We calculate the density and volume per atom of 14 crystals of space group P-3m1 that contain tellurium with PBE, using the unnamed plane-wave code, and collect the values in the table below. The mean atomic mass in the table follows from the formula and is not a calculated result.

| crystal | density (g/cm³) | mean atomic mass (u) | volume per atom (Å³) |
|---|---|---|---|
| BeTe5 | 4.5 | 107.8 | 39.91 |
| PbTe | 7.8 | 167.4 | 35.68 |
| Bi6Te | 9.3 | 197.4 | 35.11 |
| Cd3Te2 | 6.0 | 118.5 | 32.97 |
| TiTl2Te3 | 7.3 | 139.9 | 31.77 |
| Ge2Sb2Te | 5.6 | 103.3 | 30.82 |
| Si2Bi2Te | 6.6 | 120.3 | 30.35 |
| MgCd2TeSe2 | 4.9 | 89.1 | 30.29 |
| In3SbTe2 | 6.6 | 120.2 | 30.25 |
| Cd2Te3 | 6.8 | 121.5 | 29.76 |
| NbSn2Te3 | 6.8 | 118.9 | 29.14 |
| Tl2Cu2GeTe | 7.8 | 122.7 | 26.28 |
| MgNiTe2 | 6.2 | 84.5 | 22.59 |
| MgNi5Te6 | 7.6 | 90.3 | 19.84 |

Where the mean atomic mass is higher, the density is mostly higher too. Counter to this tendency, the density of Si2Bi2Te (6.6 g/cm³) is lower than that of MgNi5Te6 (7.6 g/cm³), even though the mean atomic mass of Si2Bi2Te is higher (120.3 u vs 90.3 u). Si2Bi2Te is less dense than MgNi5Te6 even though its atoms are heavier on average. They occupy more space (30.35 Å³ per atom against 19.84 Å³), and that explains the result. Likewise, BeTe5 reaches a higher mean atomic mass than MgNiTe2, 107.8 u compared with 84.5 u, while its density is lower, with 4.5 g/cm³ for BeTe5 and 6.2 g/cm³ for MgNiTe2. The heavier atoms of BeTe5 would on their own raise the density, but the volume per atom of BeTe5, 39.91 Å³, exceeds that of MgNiTe2, 22.59 Å³, by enough to make BeTe5 the less dense crystal. Measured volumes are usually slightly smaller than those from PBE, so PBE densities are usually slightly too low.